For 8 crystals that contain lead, the table reports effective hole mass, volume per atom and effective electron mass. All entries come from PBEsol calculations run in VASP 6.6.1.

```
crystal	structure	hole mass (mₑ)	volume per atom (Å³)	electron mass (mₑ)
CaHf2PbO6	Pmm2	1.0	13.8	0.687
Sr2TiPbO6	P4mm	1.4	14.1	0.307
BaZr2PbO6	Pm	0.7	14.6	0.698
Zr2ZnPbS6	Pmm2	0.7	26.1	0.648
ZnPb3SeS3	Pm	0.6	29.4	0.780
ZrHfPb2Se6	Cm	0.4	31.2	0.539
Cd2PbSe3	P3m1	0.8	31.3	0.200
ThPbBr6	P-31c	0.6	36.0	1.039
```

ThPbBr6 has the largest volume per atom in the table, at 36.0 Å³, and CaHf2PbO6 the smallest, at 13.8 Å³. Effective hole mass and volume per atom tend to move in opposite directions here: where the effective hole mass is larger, the volume per atom is usually smaller. For Cd2PbSe3 (effective hole mass 0.8 mₑ, volume per atom 31.3 Å³) and ZnPb3SeS3 (effective hole mass 0.6 mₑ, volume per atom 29.4 Å³), the tendency fails: the larger effective hole mass belongs to Cd2PbSe3, yet its volume per atom is larger. Splitting the table, the 3 crystals that contain oxygen average 14.2 Å³ in volume per atom, while the others average 30.8 Å³.